### Computed Young's modulus and density, crystals that contain tin

Calculations with SevenNet-0 in SevenNet gave the Young's modulus and density shown below for 12 crystals that contain tin.

| crystal | Young's modulus (GPa) | density (g/cm³) |
|---|---|---|
| HfSi2SnO8 (C2) | 41.9 | 3.121 |
| Sc9InSn2B3 (P-3m1) | 40.9 | 4.277 |
| Zn4Sn4Sb2AsP5 (P1) | 48.0 | 4.914 |
| Sn3PbS4 (Pm-3m) | 53.9 | 5.635 |
| PtSnSeS3 (Ima2) | 34.4 | 5.645 |
| ZrGe2SnO8 (Cmmm) | 254.1 | 5.904 |
| Sn4Te2SeS (C2/m) | 49.6 | 5.938 |
| In2Sn2IBrO6 (Fmmm) | 98.4 | 6.203 |
| Sr2SnPbO6 (P4mm) | 136.5 | 6.616 |
| Zr2SnC (P6_3/mmc) | 117.0 | 7.114 |
| V6SnSb (Pm-3) | 126.5 | 7.469 |
| Mn6InSnC2 (P4/mmm) | 124.4 | 8.100 |

ZrGe2SnO8 has the highest Young's modulus in the table, 254.1 GPa, and PtSnSeS3 the lowest, 34.4 GPa. The Young's modulus and the density tend to rise together. Where the Young's modulus is higher, the density is mostly higher.

One exception is ZrGe2SnO8 against Zr2SnC: ZrGe2SnO8 has the higher Young's modulus (254.1 GPa against 117.0 GPa), yet its density is lower (5.904 g/cm³ against 7.114 g/cm³). Mean Young's modulus: 46.0 GPa for the 3 crystals that contain sulfur, 109.7 GPa for the rest.